Table of crystals of space group Pmm2 with computed Fermi velocity and density of states near the Fermi level

We computed Fermi velocity and density of states near the Fermi level with PBEsol in VASP for 13 crystals of space group Pmm2, and the table gives the results.

| crystal | mean Fermi velocity (×10⁵ m/s) | DOS within 0.2 eV of the Fermi level (states/eV per atom) |
|---|---|---|
| AlInSbP | 9.4 | 0.37 |
| Al2CuAg | 8.4 | 0.24 |
| AgAuPt2 | 6.9 | 0.47 |
| NbMoAs2 | 4.0 | 0.43 |
| RbGaSeO | 4.0 | 0.22 |
| AgIrWMo | 3.9 | 0.68 |
| TaVCN | 2.7 | 0.71 |
| ZrHf2Al | 2.6 | 0.89 |
| LaZrHf2 | 2.6 | 1.18 |
| VCrN2 | 2.6 | 0.49 |
| Y2HfNb | 2.5 | 1.22 |
| LiZr2Hf | 2.5 | 1.22 |
| ScTiGa2 | 2.4 | 1.11 |

The 4 crystals that contain hafnium have a mean density of states near the Fermi level of 1.13 states/eV per atom, and the others one of 0.52 states/eV per atom. On the whole, a crystal with a higher Fermi velocity usually has a lower density of states near the Fermi level.

The tendency does not hold for AlInSbP compared with RbGaSeO. Although the Fermi velocity of AlInSbP is higher, at 9.4 ×10⁵ m/s against 4.0 ×10⁵ m/s, its density of states near the Fermi level of 0.37 states/eV per atom is higher than the 0.22 states/eV per atom of RbGaSeO. The same thing happens with TaVCN and VCrN2. Here TaVCN has the higher Fermi velocity, 2.7 ×10⁵ m/s against 2.6 ×10⁵ m/s, yet its density of states near the Fermi level is higher: 0.71 states/eV per atom for TaVCN and 0.49 states/eV per atom for VCrN2.